**Calculated volume per atom and minimum direct gap of crystals that contain titanium**

This table collects the calculated volume per atom and minimum direct gap of 17 crystals that contain titanium. All values come from PBE calculations carried out in VASP.

```json
[
  {"crystal": "BaTiF6 (R-3)", "volume per atom (Å³)": 21.36, "minimum direct gap (eV)": 4.869},
  {"crystal": "TiSiO4 (Pmma)", "volume per atom (Å³)": 20.79, "minimum direct gap (eV)": 3.332},
  {"crystal": "KTi2BiO6 (Pmm2)", "volume per atom (Å³)": 13.96, "minimum direct gap (eV)": 3.059},
  {"crystal": "HfTi3O8 (Pmm2)", "volume per atom (Å³)": 12.62, "minimum direct gap (eV)": 3.039},
  {"crystal": "Zr3TiO8 (Amm2)", "volume per atom (Å³)": 11.26, "minimum direct gap (eV)": 2.860},
  {"crystal": "BaTi2O5 (C2/m)", "volume per atom (Å³)": 13.06, "minimum direct gap (eV)": 2.402},
  {"crystal": "ZrTiSn2O6 (R3m)", "volume per atom (Å³)": 13.93, "minimum direct gap (eV)": 2.288},
  {"crystal": "MgTiO3 (I4/mcm)", "volume per atom (Å³)": 10.64, "minimum direct gap (eV)": 2.266},
  {"crystal": "Hf2TiO6 (P-3m1)", "volume per atom (Å³)": 10.41, "minimum direct gap (eV)": 1.940},
  {"crystal": "Zr3TiS2O6 (Pm)", "volume per atom (Å³)": 14.69, "minimum direct gap (eV)": 1.710},
  {"crystal": "ZrTiGe2O6 (P4/mmm)", "volume per atom (Å³)": 12.99, "minimum direct gap (eV)": 1.488},
  {"crystal": "TiGeO4 (P-42_1m)", "volume per atom (Å³)": 10.24, "minimum direct gap (eV)": 1.460},
  {"crystal": "Ti3SnPb2O9 (P4/mmm)", "volume per atom (Å³)": 12.43, "minimum direct gap (eV)": 1.378},
  {"crystal": "RbTiCuN2 (P-4m2)", "volume per atom (Å³)": 17.09, "minimum direct gap (eV)": 1.189},
  {"crystal": "HfTiPb2S6 (Pmm2)", "volume per atom (Å³)": 25.88, "minimum direct gap (eV)": 1.099},
  {"crystal": "Sr2TiPbO6 (P4/mmm)", "volume per atom (Å³)": 13.99, "minimum direct gap (eV)": 0.775},
  {"crystal": "TiC (zinc blende)", "volume per atom (Å³)": 13.22, "minimum direct gap (eV)": 0.450}
]
```

Within this set of crystals, the volume per atom cannot be read off from the minimum direct gap. The minimum direct gap ranges from 0.450 eV for TiC to 4.869 eV for BaTiF6.